# Calculation of Young's modulus, transverse speed of sound and maximum zone-centre phonon frequency without LO shift for crystals that contain tellurium

The Young's modulus, transverse speed of sound and maximum zone-centre phonon frequency without LO shift of 16 crystals that contain tellurium have been calculated with MACE-MPA-0, using MACE. The results are collected in the following table.

```
crystal               Young's modulus (GPa)  transverse speed of sound (km/s)  max. phonon at Γ, no LO shift (cm⁻¹)
WTeO6 (P4/mmm)                          273                             4.319                                 797.5
Ge2SnTeSe2 (P3m1)                        35                             1.534                                 185.4
Y2Te2Se (P-6m2)                          42                             1.851                                 235.9
ZnSnPb2Te4 (P2/m)                        38                             1.389                                 111.8
CaTiTeO2 (P4/mmm)                        78                             2.544                                 350.3
Hg4Te2SeS (Pmm2)                         37                             1.379                                 215.5
Bi4TeSeO4 (C2/m)                         73                             1.697                                 411.7
CrIn2TeO8 (Cmmm)                        171                             3.281                                 702.2
Sc6TiTe2 (P-62m)                         63                             2.320                                 184.6
Co2Te3 (R-3)                             94                             2.148                                 210.9
Sn2Pb2Te3Se (Pmmm)                       52                             1.707                                 123.9
TlCuTe2 (P-4m2)                          29                             1.252                                 145.8
Cd4Te2SeS (R3m)                          35                             1.575                                 245.5
BeSnTeC (I2_12_12_1)                     54                             1.855                                 692.7
LaTlTe2 (R-3m)                           39                             1.552                                 122.1
Ge4Te2SeS (P2/m)                         82                             2.402                                 176.2
```

For WTeO6 a transverse speed of sound of 4.319 km/s was obtained, the highest in the set, and for TlCuTe2 one of 1.252 km/s, the lowest. A tendency is seen for the Young's modulus to rise with the transverse speed of sound: a higher transverse speed of sound mostly goes with a higher Young's modulus. An exception is found in Cd4Te2SeS and ZnSnPb2Te4: the transverse speed of sound of Cd4Te2SeS is higher (1.575 km/s against 1.389 km/s), yet its Young's modulus is lower (35 GPa against 38 GPa). A further exception is found for Y2Te2Se and Bi4TeSeO4: the transverse speed of sound of Y2Te2Se is higher (1.851 km/s against 1.697 km/s), yet its Young's modulus is lower (42 GPa against 73 GPa). Among the crystals, 4 contain oxygen. Their mean transverse speed of sound is 2.960 km/s, against 1.747 km/s for the remainder.